## Films with (11-20) faces: electron affinity, surface energy and minimum direct gap

We calculated the electron affinity, surface energy and minimum direct gap for 11 films with (11-20) faces using PBE in CP2K 2026.2, and the results are gathered in the table.

| crystal | crystal structure | film | electron affinity (eV) | surface energy (J/m²) | minimum direct gap (eV) |
|---|---|---|---|---|---|
| ScAlN2(11-20) | P3m1 | 5.0 Å | 2.48 | 1.562 | 1.78 |
| ZnSiN2(11-20) | R3m | 6.2 Å | 4.25 | 1.002 | 1.46 |
| LaYO3(11-20) | P3m1 | 3.8 Å | 1.48 | 0.925 | 3.15 |
| ZnO(11-20) | wurtzite | 9.9 Å | 4.87 | 0.890 | 1.27 |
| SiGe2Pb(11-20) | P3m1 | 4.2 Å | 4.32 | 0.555 | 0.49 |
| In2AsP(11-20) | R3m | 10.7 Å | 4.15 | 0.504 | 0.80 |
| LuF3(11-20) | P-3m1 | 5.8 Å | 1.50 | 0.440 | 6.18 |
| GaInAs2(11-20) | P3m1 | 10.5 Å | 4.19 | 0.372 | 0.82 |
| GaInTe2(11-20) | R-3m | 8.6 Å | 4.80 | 0.214 | 0.38 |
| CdHgSeS(11-20) | R3m | 4.3 Å | 3.93 | 0.175 | 1.72 |
| InAuTe2(11-20) | R3m | 4.6 Å | 3.83 | 0.100 | 1.49 |

Looking down the table, you will see that a smaller electron affinity mostly comes with a larger minimum direct gap, although not in every case. Compare ZnSiN2(11-20) with In2AsP(11-20). The minimum direct gap is 1.46 eV for ZnSiN2(11-20) and 0.80 eV for In2AsP(11-20), so ZnSiN2(11-20) has the larger minimum direct gap. Even so, its electron affinity is larger: 4.25 eV against 4.15 eV.

A further case is ZnO(11-20) compared with SiGe2Pb(11-20): ZnO(11-20) has a larger minimum direct gap, 1.27 eV against 0.49 eV, but an electron affinity that is larger, 4.87 eV against 4.32 eV. Averaged over the 4 crystals that contain indium, the minimum direct gap is 0.87 eV, compared with 2.29 eV for the rest.